For 19 crystals that contain aluminium, we calculated bulk modulus, density and elastic constant C44 with HSE06, using the unnamed plane-wave code. The results are given in the following table.

| crystal | bulk modulus (GPa) | density (g/cm³) | C44 (GPa) |
|---|---|---|---|
| AlGaSe5 (I-4) | 20 | 4.59 | 18.09 |
| CaAl2Te4 (P-42m) | 28 | 3.88 | 1.65 |
| Al2HgTe4 (P-42m) | 33 | 5.55 | 20.98 |
| BaMgAl3 (I-4m2) | 48 | 3.22 | 49.06 |
| Y3Mg2Al (P-3m1) | 52 | 3.65 | 31.11 |
| TiAlAg2 (P4/mmm) | 105 | 7.18 | 72.22 |
| Al2Co (antifluorite) | 128 | 4.29 | 47.30 |
| TiAl5Ir (P4/mmm) | 129 | 5.52 | 68.13 |
| Al5Mo (R32) | 129 | 4.21 | 107.46 |
| Zr3Al3NiCu2 (P-62m) | 133 | 6.11 | 111.02 |
| Zr3Al3Cu2Rh (P-62m) | 136 | 6.41 | 99.20 |
| Zr3Al3Cu2Pt (P-62m) | 140 | 7.37 | 108.38 |
| Al2NiCu (Heusler) | 148 | 5.90 | 115.06 |
| AlCo2Ge2 (P-3m1) | 156 | 7.41 | 57.06 |
| Hf2AlN (R-3m) | 160 | 10.51 | 96.45 |
| TiAlWC (P-3m1) | 181 | 8.44 | 158.77 |
| Nb2Al3Pt (P6_3/mmc) | 182 | 8.25 | 112.58 |
| Al4Co2RhRu (I4/mmm) | 211 | 7.34 | 142.25 |
| AlN (zinc blende) | 212 | 3.27 | 194.44 |

The bulk modulus and the elastic constant C44 tend to rise together: a higher bulk modulus usually comes with a higher elastic constant C44. Against this trend, AlCo2Ge2 has a higher bulk modulus than Al5Mo (156 GPa versus 129 GPa), and still the elastic constant C44 of AlCo2Ge2 is lower: 57.06 GPa against 107.46 GPa. A further exception appears for Hf2AlN and Zr3Al3NiCu2. Here Hf2AlN has a higher bulk modulus, 160 GPa compared with 133 GPa, but an elastic constant C44 that is lower, 96.45 GPa compared with 111.02 GPa. Of all entries, CaAl2Te4 shows the lowest elastic constant C44, 1.65 GPa, and AlN the highest, 194.44 GPa.